# Computed minimum direct gap, ionisation energy and electron affinity of films with (010) faces that contain sulfur

The table lists the minimum direct gap, ionisation energy and electron affinity of 6 films with (010) faces that contain sulfur. I calculated all values with PBEsol in GPAW. The crystal structures used here had been relaxed beforehand with r2SCAN.

```
crystal         crystal structure    film  minimum direct gap (eV)  ionisation energy (eV)  electron affinity (eV)
Cd3SeS2(010)                 Imm2  18.8 Å                     1.07                    5.84                    4.77
PbSO3(010)                 P2_1/m   5.3 Å                     3.28                    5.86                    2.60
Pb3Se2S(010)                 Immm   6.0 Å                     1.38                    4.48                    3.10
GaInTeS2(010)                Imm2   7.5 Å                     1.90                    4.99                    3.10
Zn2BeTeS2(010)               Imm2   7.8 Å                     1.66                    4.90                    3.24
Cd4TeSeS2(010)                 Cm   8.6 Å                     1.56                    5.76                    4.20
```

Of the crystals in the table, PbSO3(010) has the largest minimum direct gap, at 3.28 eV, and Cd3SeS2(010) has the smallest minimum direct gap, at 1.07 eV. Where the minimum direct gap is larger, the electron affinity is mostly smaller. Zn2BeTeS2(010) does not follow this: its minimum direct gap is larger than that of Pb3Se2S(010) (1.66 eV against 1.38 eV), yet its electron affinity is larger (3.24 eV against 3.10 eV). For the crystals that contain selenium, 3 in all, the mean minimum direct gap comes to 1.34 eV, against 2.28 eV for the remaining ones.